Below are 11 crystals of space group P2_1/m that contain nitrogen. Their band gap and formation energy come from PBEsol calculations run in VASP. The column for mean atomic mass is taken from the formula alone.

```
crystal    band gap (eV)  formation energy (eV/atom)  mean atomic mass (u)
ZrHfCN               0.0                      -1.531                 73.93
Zr2TaNbN4            0.0                      -1.606                 64.04
ZrNbMoN3             0.0                      -1.272                 53.68
Ga2InN3              0.0                      -0.073                 49.38
Zr2TiN3              0.0                      -1.920                 45.39
Sc2GaInN4            1.3                      -0.995                 41.31
Sc3InN4              0.8                      -1.505                 38.21
Sc3GaN4              0.5                      -1.581                 32.58
ZrSi2N4              1.9                      -1.235                 29.06
Sc3AlN4              0.2                      -1.850                 27.23
Sc3BN4               0.4                      -1.516                 25.21
```

Down the group, the band gap goes up at some steps and down at others: Sc3BN4 0.4 eV, Sc3AlN4 0.2 eV, Sc3GaN4 0.5 eV, Sc3InN4 0.8 eV. Crystals with a larger band gap mostly have a lower mean atomic mass, though not in every case. This does not hold for Sc2GaInN4 against Sc3AlN4. With 1.3 eV its band gap is larger than the 0.2 eV of Sc3AlN4, but its mean atomic mass is higher: 41.31 u compared with 27.23 u.